**Results for crystals of space group I-43m that contain oxygen: band gap and formation energy**

I ran PBEsol calculations in VASP for 10 crystals of space group I-43m that contain oxygen, and the table gives their band gap and formation energy. The mean atomic mass column is derived from the formulas, not from the calculations.

```json
[
  {"crystal": "Eu3Sb5O12", "band gap (eV)": 0.0, "mean atomic mass (u)": 62.83, "formation energy (eV/atom)": -2.0879},
  {"crystal": "Na3SbO4", "band gap (eV)": 2.1, "mean atomic mass (u)": 31.84, "formation energy (eV/atom)": -1.5177},
  {"crystal": "TaTl3O4", "band gap (eV)": 2.4, "mean atomic mass (u)": 107.26, "formation energy (eV/atom)": -1.5355},
  {"crystal": "K3SbO4", "band gap (eV)": 2.7, "mean atomic mass (u)": 37.88, "formation energy (eV/atom)": -1.5602},
  {"crystal": "Li3SbO3", "band gap (eV)": 2.8, "mean atomic mass (u)": 27.23, "formation energy (eV/atom)": -1.8291},
  {"crystal": "K3SbO3", "band gap (eV)": 3.0, "mean atomic mass (u)": 41.01, "formation energy (eV/atom)": -1.5646},
  {"crystal": "Na3SbO3", "band gap (eV)": 3.0, "mean atomic mass (u)": 34.10, "formation energy (eV/atom)": -1.5998},
  {"crystal": "La3Sb5O12", "band gap (eV)": 3.1, "mean atomic mass (u)": 60.88, "formation energy (eV/atom)": -2.2909},
  {"crystal": "Sr4Al6O13", "band gap (eV)": 3.4, "mean atomic mass (u)": 31.32, "formation energy (eV/atom)": -3.0775},
  {"crystal": "Ca4Al6O13", "band gap (eV)": 3.9, "mean atomic mass (u)": 23.05, "formation energy (eV/atom)": -3.0974}
]
```

The formation energy is highest for Na3SbO4 (-1.5177 eV/atom) and lowest for Ca4Al6O13 (-3.0974 eV/atom). The band gap and the formation energy tend to move in opposite directions in this set. K3SbO4 does not follow this: its band gap is larger than that of Eu3Sb5O12 (2.7 eV against 0.0 eV), yet its formation energy is higher (-1.5602 eV/atom against -2.0879 eV/atom). For the crystals that contain antimony, 7 in all, the mean formation energy comes to -1.7786 eV/atom, against -2.5701 eV/atom for the remaining ones. Along Li3SbO3 -1.8291 eV/atom, Na3SbO3 -1.5998 eV/atom, K3SbO3 -1.5646 eV/atom, where one element moves down its group, the formation energy rises step by step.